For 13 films with (11-20) faces that contain carbon, we collect here the surface energy and mean nearest-neighbour distance as calculated with r2SCAN using the unnamed code.

\begin{tabular}{lrrrr}
\hline
crystal & crystal structure & film & surface energy (J/m²) & mean nearest-neighbour distance (Å) \\
\hline
Ta2CS(11-20) & R-3m & 14.6 Å & 2.11 & 2.2665 \\
TiTaAlC(11-20) & P-3m1 & 6.2 Å & 2.73 & 2.2181 \\
W2SiC(11-20) & P-6m2 & 8.9 Å & 2.69 & 2.2108 \\
Sc2SeC(11-20) & R3m & 9.5 Å & 0.72 & 2.2084 \\
ZrNb3C4(11-20) & R-3m & 4.8 Å & 3.40 & 2.1791 \\
SiSn2C(11-20) & R3m & 7.7 Å & 0.70 & 2.1156 \\
Si3Ge3Sn2C2(11-20) & R3m & 3.7 Å & 0.53 & 2.0935 \\
HfTiCN(11-20) & R3m & 9.4 Å & 3.35 & 2.0867 \\
TaMoCN(11-20) & P3m1 & 7.3 Å & 2.77 & 2.0804 \\
NbWSi2C4(11-20) & P3m1 & 7.8 Å & 1.94 & 1.9016 \\
KSrCO3F(11-20) & P-6m2 & 5.2 Å & 0.51 & 1.8262 \\
SiC2(11-20) & P3m1 & 8.8 Å & 2.32 & 1.6643 \\
MgCN2(11-20) & P6\_3/mmc & 4.9 Å & 0.90 & 1.4314 \\
\hline
\end{tabular}

At one end of the range sits Ta2CS(11-20), with a mean nearest-neighbour distance of 2.2665 Å. At the other end is MgCN2(11-20), with 1.4314 Å. Knowing the mean nearest-neighbour distance of a crystal here tells us little about its surface energy. Sc2SeC(11-20) and ZrNb3C4(11-20) have nearly the same mean nearest-neighbour distance (2.2084 Å and 2.1791 Å), yet their surface energy values differ clearly, at 0.72 J/m² and 3.40 J/m².